## Computed net spin moment per atom, degree of spin polarisation near the Fermi level and density of states near the Fermi level for crystals that contain palladium

Here are the net spin moment per atom, degree of spin polarisation near the Fermi level and density of states near the Fermi level I calculated for 6 crystals that contain palladium, using WC as implemented in GPAW. The geometries come from an earlier relaxation with PBEsol, not from these calculations. Unlike the other columns, the mean atomic mass was not calculated but simply taken from the formula.

```
crystal      structure  net moment per atom (μB)  mean atomic mass (u)  degree of spin polarisation (%)  DOS within 0.2 eV of the Fermi level (states/eV per atom)
Ni3Pd       Cu3Au type                       0.6                  70.6                             75.9                                                      1.613
FeCo3Ni3Pd       P-4m2                       1.2                  64.4                             67.3                                                      1.118
Fe2Co5Pd3         P3m1                       1.4                  72.6                             57.6                                                      1.173
MnFeNi3Pd3       P-4m2                       1.2                  75.8                             38.3                                                      0.724
VNiPd           P4/nmm                       0.3                  72.0                             26.9                                                      1.028
MnFePd3Pt3        P2/m                       1.1                 126.9                              1.1                                                      0.772
```

The density of states near the Fermi level and the degree of spin polarisation near the Fermi level broadly go together here, so that a higher density of states near the Fermi level usually comes with a higher degree of spin polarisation near the Fermi level. An example that does not follow the pattern is Fe2Co5Pd3, whose density of states near the Fermi level of 1.173 states/eV per atom exceeds the 1.118 states/eV per atom of FeCo3Ni3Pd, while the degree of spin polarisation near the Fermi level of Fe2Co5Pd3 (57.6 %) is lower than that of FeCo3Ni3Pd (67.3 %). The degree of spin polarisation near the Fermi level ranges from 1.1 % for MnFePd3Pt3 up to 75.9 % for Ni3Pd.